Minimum direct gaps of crystals that contain gallium

The workflow computed minimum direct gaps for 15 crystals that contain gallium. It used HSE06+D3(BJ) as the method and VASP 6.6.1 as the program. The results are collected in the following table. Structure relaxation was done in a separate step with PBEsol. Mean atomic masses are taken from the chemical formulas. They are not outputs of the calculations.

\begin{tabular}{lrr}
\hline
crystal & minimum direct gap (eV) & mean atomic mass (u) \\
\hline
AlGaSbAs (R3m) & 1.140 & 73.35 \\
Al3GaSbAs3 (Ima2) & 1.298 & 62.15 \\
Ga2AsP (P-4m2) & 2.010 & 61.34 \\
GaInSbP (R3m) & 0.776 & 84.32 \\
Ga2SbAs (P-4m2) & 0.692 & 84.03 \\
Ga5SbAs2P2 (I-4m2) & 1.360 & 68.22 \\
Al2Ga3InP6 (P3m1) & 2.159 & 46.98 \\
Al2Ga2InAs5 (I-4m2) & 1.495 & 68.28 \\
GaCuSe2 (I-42d) & 1.367 & 72.80 \\
GaIn3AsP3 (Amm2) & 1.290 & 72.75 \\
Ga3AsP2 (P3m1) & 2.209 & 57.67 \\
GaIn2Sb3 (I-4m2) & 0.456 & 110.77 \\
GaInAs2 (P3m1) & 0.451 & 83.60 \\
GaInCu2O4 (P2/m) & 2.084 & 46.95 \\
Al2GaIn3As3P3 (Cm) & 1.849 & 65.49 \\
\hline
\end{tabular}

The minimum direct gap ranges from 0.451 eV for GaInAs2 to 2.209 eV for Ga3AsP2. The data show an inverse tendency. A higher mean atomic mass generally comes with a smaller minimum direct gap. The tendency does not hold for every pair. For Al2Ga2InAs5, the mean atomic mass is higher than for Al3GaSbAs3 (68.28 u and 62.15 u), but the minimum direct gap is larger (1.495 eV and 1.298 eV). Consider the 6 crystals that contain antimony. Their minimum direct gap averages 0.954 eV. The remaining crystals average 1.657 eV.